**Log entry, films with (001) faces that contain fluorine: electron affinity, minimum direct gap and ionisation energy**

We ran PBEsol calculations in Quantum ESPRESSO on 9 films with (001) faces that contain fluorine and collected their electron affinity, minimum direct gap and ionisation energy in the table below.

```
crystal,crystal structure,film,electron affinity (eV),minimum direct gap (eV),ionisation energy (eV)
NaPF6(001),Fm-3m,7.8 Å,2.317,7.228,9.544
SrGeF6(001),Fm-3m,12.6 Å,3.007,5.824,8.822
NaAsHF5(001),–,"8 Å, H at the surface",2.582,5.622,8.152
SnPbF4(001),–,"8 Å, Sn at the surface",2.576,4.036,6.375
SrPbF4(001),–,"8 Å, Sr at the surface",1.818,4.689,6.298
AgF(001),rock salt,4.9 Å,5.675,1.241,5.857
Sr10Br2N5F3(001),–,"13 Å, Br at the surface",2.718,1.107,3.825
Sr10N5Cl2F3(001),–,"13 Å, Cl at the surface",2.000,1.204,3.205
ZrNF(001),P2_1/c,10.6 Å,1.495,1.543,3.038
```

Of all the entries, NaPF6(001) has the largest minimum direct gap, at 7.228 eV, and Sr10Br2N5F3(001) has the smallest, at 1.107 eV. On the whole, the minimum direct gap goes up as the ionisation energy goes up. Expect some exceptions. An exception to watch for is Sr10Br2N5F3(001). Its ionisation energy of 3.825 eV is above the 3.038 eV of ZrNF(001), and still its minimum direct gap (1.107 eV) is smaller than that of ZrNF(001) (1.543 eV). For the 3 entries that contain nitrogen, the mean minimum direct gap comes to 1.285 eV. For all other entries it is 4.773 eV.